## Lattice parameter a, minimum direct gap and density of crystals of space group P3m1 that contain antimony

The table lists lattice parameter a, minimum direct gap and density for 12 crystals of space group P3m1 that contain antimony. We compute every value with r2SCAN+D3(BJ), running GPAW.

```
crystal      a (Å)  minimum direct gap (eV)  density (g/cm³)
Bi5SbTe5Se4   4.26                    0.550            7.403
BiSbTe3       4.33                    0.411            7.050
AlIn2Sb3      4.51                    0.711            5.304
AlGa3Sb4      4.30                    0.553            5.276
GaInSbP       4.22                    0.390            5.225
ScSbTe3       4.33                    1.036            5.182
InAlSb2       4.46                    0.961            5.062
CuSbPCl       3.72                    0.932            4.999
Al4Sb3As      4.25                    0.768            4.161
Al3Sb2As      4.23                    0.928            4.122
Al3SbAs2      4.11                    1.298            3.955
Al2SbP        4.08                    0.799            3.522
```

Density and minimum direct gap tend to pull in opposite directions here: a higher density usually comes with a smaller minimum direct gap. One exception shows up with ScSbTe3 and Al2SbP: ScSbTe3 has the higher density (5.182 g/cm³ against 3.522 g/cm³), and still its minimum direct gap is larger, 1.036 eV against 0.799 eV.